### Calculated minimum direct gap and mean nearest-neighbour distance for crystals that contain germanium

The table below covers 11 crystals that contain germanium. Its columns give the minimum direct gap and mean nearest-neighbour distance. None of these values was measured. They come from PBEsol calculations in SIESTA. Unlike the other columns, the mean atomic mass depends only on the formula.

| crystal | structure | minimum direct gap (eV) | mean nearest-neighbour distance (Å) | mean atomic mass (u) |
|---|---|---|---|---|
| GeO2 | Fd-3m | 2.093 | 1.7374 | 34.9 |
| In2SiGeO7 | Cm | 2.361 | 1.7796 | 40.2 |
| GeF3 | Fm-3m | 3.916 | 1.8878 | 32.4 |
| ZrHfGe2O8 | P2 | 3.255 | 1.9362 | 45.2 |
| Li4MgGeO4 | C2/m | 0.908 | 1.9945 | 18.9 |
| Sr6GeO8 | Fm-3m | 1.987 | 2.2789 | 48.4 |
| Si7Ge | Pm | 0.334 | 2.3617 | 33.7 |
| Si3Ge | P3m1 | 0.649 | 2.3806 | 39.2 |
| GeSe | R3m | 0.417 | 2.6858 | 75.8 |
| Ge2Bi2Se5 | Cm | 0.387 | 2.7189 | 106.5 |
| Sc2Ge2Te4Se | Cm | 0.721 | 2.7904 | 91.6 |

The mean nearest-neighbour distance spans a range from 1.7374 Å for GeO2 to 2.7904 Å for Sc2Ge2Te4Se. In most cases a larger mean nearest-neighbour distance goes with a smaller minimum direct gap. Sc2Ge2Te4Se and Si7Ge break the pattern. Sc2Ge2Te4Se has the larger mean nearest-neighbour distance, at 2.7904 Å against 2.3617 Å. Its minimum direct gap, 0.721 eV, is larger than the 0.334 eV of Si7Ge.

Keep in mind that these calculations do not show whether every crystal here can be made. Some of them exist only on paper.